Each row holds one of 10 films with (11-20) faces. The columns give ionisation energy, electron affinity and band gap. The values come from calculations with WC in SIESTA 5.4.2. The structures used here come from an earlier relaxation with PBE.

```
crystal,crystal structure,film,ionisation energy (eV),electron affinity (eV),band gap (eV)
CsK3Cl4(11-20),R-3m,11.6 Å,5.370,0.788,4.6
KCaCO3F(11-20),P-6m2,10.3 Å,5.433,1.061,4.4
YAlO3(11-20),R-3c,10.6 Å,6.433,2.421,4.0
Li2TaNbO6(11-20),R-3,5.2 Å,6.611,3.092,3.5
Mg3HgSeS3(11-20),P3m1,6.2 Å,5.705,3.395,2.3
Ga2AsP(11-20),R3m,4.0 Å,5.395,3.554,1.8
GaAlAs2(11-20),R3m,4.1 Å,5.370,3.580,1.8
AlGa2N3(11-20),P3m1,8.0 Å,5.551,3.922,1.6
ZnGeAsP(11-20),R3m,4.0 Å,5.451,4.323,1.1
TiSiC2(11-20),P3m1,8.0 Å,4.239,3.503,0.7
```

The table shows a tendency. As the electron affinity grows, the band gap mostly falls. The tendency fails for GaAlAs2(11-20) and TiSiC2(11-20). The electron affinity is 3.580 eV for GaAlAs2(11-20) and 3.503 eV for TiSiC2(11-20). The band gap is 1.8 eV for GaAlAs2(11-20) and 0.7 eV for TiSiC2(11-20), so that of GaAlAs2(11-20) is larger. The band gap ranges from 0.7 eV for TiSiC2(11-20) to 4.6 eV for CsK3Cl4(11-20).